This table contains calculated formation energy, transverse speed of sound and elastic constant C11 for 12 crystals of three elements. Method: r2SCAN. Program: GPAW.

```
crystal                formation energy (eV/atom)  transverse speed of sound (km/s)  C11 (GPa)
ZrCoAs (half-Heusler)                     -0.9164                             3.443        300
Y3TlC (Pm-3m)                             -0.6973                             3.231        186
LaAlGe (I4_1md)                           -0.8006                             3.000        109
Ga2SbP (P-4m2)                            -0.3028                             2.946        134
LiInGe (half-Heusler)                     -0.3258                             2.850         99
Ga4SbAs3 (P-43m)                          -0.3770                             2.841        109
AlIn2As3 (I-4m2)                          -0.4632                             2.584        116
ZnIn2S4 (P-42m)                           -0.8416                             2.384         65
Ga2TeS2 (I4_1md)                          -0.7166                             2.303         67
Zn2CdSe3 (P3m1)                           -0.7927                             2.083         94
Ga2TeSe2 (I4_1md)                         -0.6308                             1.965         61
Cu2HgI4 (I-42m)                           -0.4258                             1.225         29
```

Of all entries, ZrCoAs has the highest transverse speed of sound, 3.443 km/s, and Cu2HgI4 the lowest transverse speed of sound, 1.225 km/s. Where the transverse speed of sound is higher, the elastic constant C11 is mostly higher as well. An exception is LiInGe: its transverse speed of sound is higher than that of AlIn2As3 (2.850 km/s against 2.584 km/s), but its elastic constant C11 is lower (99 GPa against 116 GPa).